**Mean nearest-neighbour distance, density and density of states near the Fermi level across crystals of space group P3m1 that contain copper**

Below are mean nearest-neighbour distance, density and density of states near the Fermi level of 8 crystals of space group P3m1 that contain copper, calculated with LDA using VASP. Mean atomic masses are from the formulas, not from the runs.

| crystal | mean atomic mass (u) | mean nearest-neighbour distance (Å) | density (g/cm³) | DOS within 0.2 eV of the Fermi level (states/eV per atom) |
|---|---|---|---|---|
| CoCuRhIr | 104.4 | 2.5308 | 14.01 | 1.1 |
| InCoCu | 79.1 | 2.5349 | 9.94 | 0.7 |
| CuSbS2 | 62.4 | 2.3205 | 4.99 | 0.6 |
| CuSbSe2 | 85.8 | 2.4451 | 5.87 | 0.5 |
| CuSbTe2 | 110.1 | 2.6188 | 6.15 | 0.5 |
| InNiCu | 79.0 | 2.5450 | 9.81 | 0.4 |
| InCuPd | 94.9 | 2.6221 | 10.53 | 0.4 |
| Al3CoCu | 40.7 | 2.3904 | 5.01 | 0.3 |

The largest mean nearest-neighbour distance belongs to InCuPd (2.6221 Å) and the smallest to CuSbS2 (2.3205 Å). A larger mean nearest-neighbour distance usually goes with a higher density. An exception: CuSbTe2 has a larger mean nearest-neighbour distance than CoCuRhIr (2.6188 Å, 2.5308 Å), and still its density is lower (6.15 g/cm³, 14.01 g/cm³). In the series CuSbS2 2.3205 Å, CuSbSe2 2.4451 Å, CuSbTe2 2.6188 Å, the mean nearest-neighbour distance increases with every step down the group.

LDA usually gives volumes slightly smaller than measured, and so densities slightly too high.